### A comparison of effective electron mass, effective hole mass and band gap across crystals that contain lead

The effective electron mass, effective hole mass and band gap shown below were computed for 10 crystals that contain lead using revPBE in SIESTA. All calculations start from crystal structures that were first relaxed with PBE. The mean atomic mass simply reflects the formula of each crystal and is not a calculated result.

```json
[
  {"crystal": "TiSnPb2O6", "structure": "Pmm2", "mean atomic mass (u)": 68, "electron mass (mₑ)": 0.585, "hole mass (mₑ)": 0.6, "band gap (eV)": 1.77},
  {"crystal": "HfAl2PbO6", "structure": "Imm2", "mean atomic mass (u)": 54, "electron mass (mₑ)": 1.157, "hole mass (mₑ)": 1.3, "band gap (eV)": 3.08},
  {"crystal": "CdPbSe2", "structure": "R3m", "mean atomic mass (u)": 119, "electron mass (mₑ)": 0.249, "hole mass (mₑ)": 0.8, "band gap (eV)": 1.04},
  {"crystal": "SrSn2PbO6", "structure": "I-42m", "mean atomic mass (u)": 63, "electron mass (mₑ)": 0.439, "hole mass (mₑ)": 1.6, "band gap (eV)": 1.28},
  {"crystal": "CaAl4PbSe8", "structure": "P422", "mean atomic mass (u)": 70, "electron mass (mₑ)": 0.388, "hole mass (mₑ)": 1.1, "band gap (eV)": 2.56},
  {"crystal": "Pb5Te4S", "structure": "I4/mmm", "mean atomic mass (u)": 158, "electron mass (mₑ)": 0.205, "hole mass (mₑ)": 0.1, "band gap (eV)": 0.58},
  {"crystal": "CaAl4PbS8", "structure": "P422", "mean atomic mass (u)": 44, "electron mass (mₑ)": 2.916, "hole mass (mₑ)": 1.4, "band gap (eV)": 3.20},
  {"crystal": "CdPbSeS", "structure": "R3m", "mean atomic mass (u)": 108, "electron mass (mₑ)": 0.215, "hole mass (mₑ)": 0.5, "band gap (eV)": 0.78},
  {"crystal": "CdPbS2", "structure": "R3m", "mean atomic mass (u)": 96, "electron mass (mₑ)": 0.743, "hole mass (mₑ)": 1.0, "band gap (eV)": 1.27},
  {"crystal": "ZnPbSeS", "structure": "R3m", "mean atomic mass (u)": 96, "electron mass (mₑ)": 0.152, "hole mass (mₑ)": 0.5, "band gap (eV)": 1.09}
]
```

A higher mean atomic mass generally goes along with a smaller effective hole mass in this set. Among the departures from this tendency is CdPbSe2. Its mean atomic mass of 119 u exceeds the 96 u of ZnPbSeS, whereas its effective hole mass (0.8 mₑ) is larger than the 0.5 mₑ found for ZnPbSeS.

The band gaps given by revPBE are usually somewhat smaller than the measured ones.